**Films that contain nickel: work function and density of states near the Fermi level**

For 13 films that contain nickel, we calculated work function and density of states near the Fermi level with r2SCAN in the unnamed plane-wave code. The results are in the table. Before the calculations, the structures were relaxed with PBEsol.

\begin{tabular}{lrrrr}
\hline
crystal & crystal structure & film & work function (eV) & DOS within 0.2 eV of the Fermi level (states/eV per atom) \\
\hline
TiNi4Mo(110) & C2/m & 7.5 Å & 4.561 & 0.849 \\
FeCoNi(11-20) & P3m1 & 3.7 Å & 4.070 & 0.821 \\
Mn5Ni2Pd3Ge5(10-10) & – & 10 Å, Ni at the surface & 4.479 & 0.395 \\
NiPt3(001) & C2/c & 6.6 Å & 5.462 & 1.052 \\
Ti4Al6Ni5Ru5(110) & – & 10 Å, Ti at the surface & 4.805 & 0.564 \\
CoNiSi4(100) & C2/m & 12.3 Å & 5.015 & 0.239 \\
Fe3CoNiPd(010) & Cm & 5.4 Å & 4.635 & 0.790 \\
FeNiB(010) & Ima2 & 10.0 Å & 3.851 & 0.460 \\
Ni5Cu2Pd3(110) & – & 9 Å, Cu at the surface & 4.687 & 1.124 \\
HfNiSi2(100) & Pmn2\_1 & 3.8 Å & 4.446 & 0.362 \\
MnFeNiPt(110) & P4mm & 11.4 Å & 4.618 & 0.614 \\
NiPtGe(100) & Pmmn & 5.6 Å & 4.935 & 0.539 \\
TiNi2Pt2Mo(010) & Cm & 5.5 Å & 4.398 & 0.875 \\
\hline
\end{tabular}

Across the table, the work function ranges from 3.851 eV for FeNiB(010) to 5.462 eV for NiPt3(001). We see no clear link between the work function and the density of states near the Fermi level here.